## Point defects in crystals that contain hafnium: change in volume per atom and distance to the site's neighbours

The table holds 14 point defects in crystals that contain hafnium with their change in volume per atom and distance to the site's neighbours, all calculated with PBEsol using the unnamed code.

| crystal | crystal structure | defect | change in volume (%) | mean distance to neighbours (Å) |
|---|---|---|---|---|
| HfZn2 | cubic Laves | Ti-doped, cell of 24 atoms | −0.994 | 3.003 |
| Hf2Cu | I4/mmm | 10% Zr, −0.8% biaxial strain in the (001) plane | 0.203 | 2.999 |
| HfFe2 | cubic Laves | 12.5% Zr | 0.216 | 2.894 |
| HfSi2 | Cmcm | 12.5% Ga | 0.972 | 2.699 |
| ZrHfTi2Si8 | Cm | 12.5% Ta | 0.251 | 2.687 |
| HfS2 | I4_1/amd | As-doped, cell of 24 atoms | −0.473 | 2.682 |
| ZrHfMo4 | F-43m | 6.25% W | −0.020 | 2.664 |
| HfNiSi2 | Pmn2_1 | 25% Pd | 2.649 | 2.517 |
| Sr2Hf3O8 | C2/m | S-doped, cell of 26 atoms | 2.702 | 2.502 |
| HfTa4Nb2C7 | R3m | 4.76% P | 2.204 | 2.436 |
| HfN | rock salt | Ru-doped, cell of 32 atoms | −0.802 | 2.236 |
| ZrHfTiN3 | P3m1 | 11.1% Sc | −0.278 | 2.235 |
| Hf3Ge3N8 | Imm2 | 12.5% C | 2.422 | 2.127 |
| Ba2ZrHfO6 | P4/mmm | Sc-doped, cell of 40 atoms | 0.092 | 2.103 |

Ti-doped HfZn2 has the largest distance to the site's neighbours in the table (3.003 Å), and Sc-doped Ba2ZrHfO6 has the smallest distance to the site's neighbours (2.103 Å). In these crystals the change in volume per atom and the distance to the site's neighbours look unrelated. Taking only the 3 crystals that contain nitrogen, I get a mean distance to the site's neighbours of 2.199 Å. The others give 2.653 Å.